The table below gives band gaps for 11 crystals that contain caesium, calculated with PBE using SIESTA. The structures used here are not relaxed with the same method. They were relaxed earlier with r2SCAN. Keep in mind that the mean atomic mass is fixed by the formula alone and is not a calculated result.

```
crystal             band gap (eV)  mean atomic mass (u)
CsBr (CsCl type)            4.514                   106
Cs2HfCl6 (Fm-3m)            4.141                    73
Cs2SnCl6 (Fm-3m)            2.681                    66
CsNb2BiO7 (P4/mmm)          1.495                    58
Cs2S3 (Cmc2_1)              1.446                    72
CsMnBi (P4/nmm)             0.678                   132
CsTaS3 (P6_3mc)             0.483                    82
CsCuBr3 (C222_1)            0.285                    87
Cs2LuAuI6 (P4/mmm)          0.000                   140
Cs2TlAuI6 (P4/mmm)          0.000                   143
Cs2ScAuI6 (P4/mmm)          0.000                   127
```

As a rule, the mean atomic mass is lower where the band gap is larger. This is a tendency, not a strict law. Compare CsBr with Cs2S3. Although CsBr has the larger band gap (4.514 eV, against 1.446 eV), its mean atomic mass of 106 u is higher than the 72 u of Cs2S3. The mean band gap is 0.000 eV among the 3 crystals that contain iodine and 1.965 eV among the others.